Calculated bulk modulus, electronic permittivity and formation energy of crystals of space group Pm-3m that contain chlorine

The table below lists the bulk modulus, electronic permittivity and formation energy of 17 crystals of space group Pm-3m that contain chlorine, calculated with PBEsol in Quantum ESPRESSO.

```
crystal,bulk modulus (GPa),electronic relative permittivity,formation energy (eV/atom)
Rb4ICl3,14,2.50,-1.87
Cs3NaCl4,16,2.49,-1.90
K4H3Cl,17,2.70,-0.64
CsK3Cl4,17,2.42,-1.97
Na4I3Cl,18,3.23,-1.49
CsNa3Cl4,20,2.52,-1.74
Cs4ClF3,20,2.40,-2.43
Rb3AgCl4,21,3.02,-1.49
Na4H3Cl,24,3.03,-0.56
K4ClF3,27,2.10,-2.45
Na3LiCl4,28,2.66,-1.83
NaLi3Cl4,33,2.90,-1.84
Li4HCl3,34,3.24,-1.46
Li4H3Cl,34,3.75,-0.69
Sr3AsCl3,35,4.52,-2.09
BaSr3Cl8,37,3.02,-2.59
RbAg3Cl4,39,4.56,-0.68
```

The bulk modulus ranges from 14 GPa for Rb4ICl3 to 39 GPa for RbAg3Cl4. Where the electronic permittivity is higher, the bulk modulus is in most cases higher too. This does not hold for K4H3Cl and K4ClF3. The electronic permittivity of K4H3Cl is higher (2.70 against 2.10), while its bulk modulus is lower (17 GPa against 27 GPa).